Table of maximum shift of a host atom and outward shift of the neighbours: oxygen vacancies

Below are maximum shift of a host atom and outward shift of the neighbours for 19 oxygen vacancies. The values come from SevenNet-l3i5 calculations run in SevenNet 0.13.0.

| crystal | crystal structure | defect | max. shift of a host atom (Å) | mean outward shift of neighbours (Å) |
|---|---|---|---|---|
| PbO | – | O vacancy, sheet, cell of 35 atoms | 0.28 | 0.1 |
| ReWO6 | P4/mmm | O vacancy (next to 1 Re and 1 W), cell of 31 atoms | 0.17 | 0.1 |
| NiO | R-3m | O vacancy, cell of 27 atoms | 0.08 | 0.0 |
| MgZn2O3 | Cm | O vacancy (site 4 of 6), cell of 35 atoms | 0.25 | -0.2 |
| Mg3Zn2O5 | C2/m | O vacancy (next to 2 Mg and 4 Zn), cell of 29 atoms | 0.19 | -0.1 |
| Mg5ZnO6 | Cmmm | O vacancy (site 4 of 4), cell of 23 atoms | 0.28 | 0.0 |
| MgZn4O5 | R3m | O vacancy (site 2 of 5), cell of 29 atoms | 0.26 | -0.2 |
| Sr2CrClO4 | Pbcm | O vacancy (site 2 of 2), cell of 31 atoms | 0.26 | 0.3 |
| HfSn3O8 | C2/m | O vacancy (site 3 of 3), cell of 35 atoms | 0.35 | 0.0 |
| Ir2RuWO8 | Cmmm | O vacancy (next to 1 Ir, 1 Ru and 1 W), cell of 23 atoms | 0.09 | 0.0 |
| Ba2NbFeO6 | Amm2 | O vacancy (next to 1 Nb), cell of 29 atoms | 0.19 | 0.2 |
| Ba2LaNbO6 | I4/m | O vacancy (4-fold site), cell of 39 atoms | 0.50 | 0.1 |
| ZrHfTi2O8 | Pmm2 | O vacancy (site 5 of 8), cell of 23 atoms | 0.14 | 0.1 |
| ZrHf3O8 | Amm2 | O vacancy (site 5 of 6), cell of 23 atoms | 0.11 | -0.1 |
| IrWO5 | Amm2 | O vacancy (next to 2 W), cell of 27 atoms | 0.35 | 0.1 |
| BaSrNb2O6 | P4/mmm | O vacancy (site 3 of 3), cell of 29 atoms | 0.10 | 0.0 |
| Ta2O5 | Cmmm | O vacancy (site 3 of 3), cell of 27 atoms | 0.24 | 0.2 |
| MgO | wurtzite | O vacancy, cell of 47 atoms | 0.06 | 0.0 |
| Al2Ga2SiO8 | C2/m | O vacancy (next to 2 Al and 1 Si), cell of 25 atoms | 0.18 | 0.0 |

Of all entries, the O vacancy in Ba2LaNbO6 shows the largest maximum shift of a host atom (0.50 Å) and the O vacancy in MgO the smallest (0.06 Å). Sorting by maximum shift of a host atom does not bring out any clear order in outward shift of the neighbours.